**Maximum atomic spin moment and maximum gap near the Fermi level for a set of point defects in crystals that contain fluorine**

This table collects calculated maximum atomic spin moment and maximum gap near the Fermi level for 13 point defects in crystals that contain fluorine. The calculations were carried out in VASP with mBJ. The crystal structures had already been relaxed with r2SCAN before these calculations were done.

```
crystal	crystal structure	defect	max. spin moment of an atom (μB)	max. gap near the Fermi level (eV)
KMgF3	cubic perovskite	Mg vacancy, cell of 39 atoms	0.3	10.489
NaHF2	R-3m	Pb-doped, cell of 32 atoms	0.4	4.062
Cs2PtF6	P-3m1	25% Sr	0.7	3.377
PbF2	Pnma	F interstitial, cell of 25 atoms	0.3	4.002
GaF3	R-3c	Hg-doped, cell of 32 atoms	0.3	6.144
Cs2InAgF6	Fm-3m	8.33% O	0.4	2.835
LiF	rock salt	Li interstitial, cell of 33 atoms	0.1	7.133
BaIF	P4/nmm	S-doped, cell of 24 atoms	0.5	2.978
Mg3CdF8	P2/m	F vacancy (site 4 of 4), cell of 23 atoms	0.2	4.943
BaClF	P4/nmm	F vacancy, cell of 23 atoms	0.0	4.166
KNaMg2F6	P4/mmm	8.33% O	0.9	7.042
SrClF	P4/nmm	Te-doped, cell of 24 atoms	0.5	4.789
SrF2	fluorite	Ag-doped, cell of 24 atoms	0.7	6.635
```

Looking at the maximum gap near the Fermi level, the two ends of the range are the Mg vacancy in KMgF3 at 10.489 eV and Cs2InAgF6 with 8.33% O at 2.835 eV. I could not find a clear connection between the maximum atomic spin moment and the maximum gap near the Fermi level in these results. Taking the 3 crystals that contain magnesium on their own gives a mean maximum gap near the Fermi level of 7.491 eV, while the rest of the table averages 4.612 eV.